For 14 films with (11-20) faces, the surface energy and mean nearest-neighbour distance were calculated with PET-OMAD-S. The calculations were done in UPET 0.3.1. The table shows the results.

| crystal | crystal structure | film | surface energy (J/m²) | mean nearest-neighbour distance (Å) |
|---|---|---|---|---|
| CdTe(11-20) | wurtzite | 9.4 Å | 0.22 | 2.7637 |
| CuIr(11-20) | WC type | 8.0 Å | 2.48 | 2.5166 |
| CuRu3(11-20) | P-6m2 | 4.1 Å | 3.05 | 2.4487 |
| ZrTiN2(11-20) | R-3m | 9.3 Å | 2.81 | 2.0818 |
| YZn4Au(11-20) | P6/mmm | 8.8 Å | 1.13 | 2.6313 |
| MgCu3(11-20) | R-3m | 5.4 Å | 1.17 | 2.4560 |
| Be(11-20) | hcp | 3.4 Å | 2.31 | 2.1490 |
| In5Sb2P3(11-20) | R3m | 8.7 Å | 0.47 | 2.6156 |
| Cs2GeCS(11-20) | P-6m2 | 7.1 Å | -0.26 | 2.7515 |
| PtRh(11-20) | R-3m | 6.8 Å | 2.39 | 2.6004 |
| MoP(11-20) | WC type | 6.4 Å | 2.53 | 2.3982 |
| CdSnAs2(11-20) | R-3m | 8.0 Å | 0.58 | 2.6976 |
| PdTe(11-20) | NiAs type | 6.2 Å | 0.61 | 2.6664 |
| SnPb4Se5(11-20) | R-3m | 6.6 Å | 0.56 | 2.8132 |

In most cases, a larger mean nearest-neighbour distance goes with a lower surface energy. One exception can be seen when CuIr(11-20) is compared with Be(11-20). CuIr(11-20) has the larger mean nearest-neighbour distance, 2.5166 Å against 2.1490 Å. But its surface energy is higher, 2.48 J/m² against 2.31 J/m². The tendency also fails for PtRh(11-20) and MgCu3(11-20). PtRh(11-20) has a mean nearest-neighbour distance of 2.6004 Å, while MgCu3(11-20) has 2.4560 Å. So PtRh(11-20) has the larger mean nearest-neighbour distance. Its surface energy is higher, though, with 2.39 J/m² against 1.17 J/m² for MgCu3(11-20). Among these crystals, the mean nearest-neighbour distance is largest for SnPb4Se5(11-20), with 2.8132 Å. It is smallest for ZrTiN2(11-20), with 2.0818 Å. The mean nearest-neighbour distance of In5Sb2P3(11-20) (2.6156 Å) is almost equal to that of PtRh(11-20) (2.6004 Å). Yet the surface energy differs clearly, with 0.47 J/m² for In5Sb2P3(11-20) and 2.39 J/m² for PtRh(11-20).